Calculations with TASK in VASP give the effective hole mass and minimum direct gap for the 15 crystals of four elements in the table below. We did not relax the structures with the same method: that step had already been done with r2SCAN. The mean atomic mass is fixed by the composition, so it is given here without any calculation.

```
crystal                mean atomic mass (u)  hole mass (mₑ)  minimum direct gap (eV)
AlGa3Sb2As2 (Cmm2)                       79           0.146                    1.001
Al2GaSbAs2 (P3m1)                        66           0.244                    0.763
MgSiSbAs (I2_12_12_1)                    62           0.273                    1.653
Al2InAsP2 (Cm)                           51           0.335                    2.619
Al5As2PN2 (R3m)                          34           0.343                    0.386
Al3BAsP3 (Pmm2)                          32           0.347                    1.474
TiMnAlPt (F-43m)                         81           0.460                    0.732
AlGa4In3N8 (Pm)                          48           0.501                    1.728
CuSeCN (P6_3mc)                          42           0.646                    3.025
Ti2GaPt2Sb (I-42d)                      113           0.711                    1.063
BaZrAl2O6 (P4/mmm)                       38           1.874                    3.033
BaHfAl2O6 (P4/mmm)                       47           2.011                    3.635
ZrHf2GeO8 (C2/m)                         54           2.049                    3.836
ZrHf2TiO8 (C2/m)                         52           2.151                    3.470
YV2InO8 (I-4)                            36           2.541                    2.889
```

If we compare two crystals, the one with the larger minimum direct gap will in most cases also have the larger effective hole mass. MgSiSbAs and TiMnAlPt go against this. Although MgSiSbAs has the larger minimum direct gap of the two (1.653 eV and 0.732 eV), its effective hole mass of 0.273 mₑ is smaller than the 0.460 mₑ of TiMnAlPt. Averaged over the 5 crystals that contain oxygen, the effective hole mass is 2.125 mₑ, compared with 0.401 mₑ for the remaining crystals.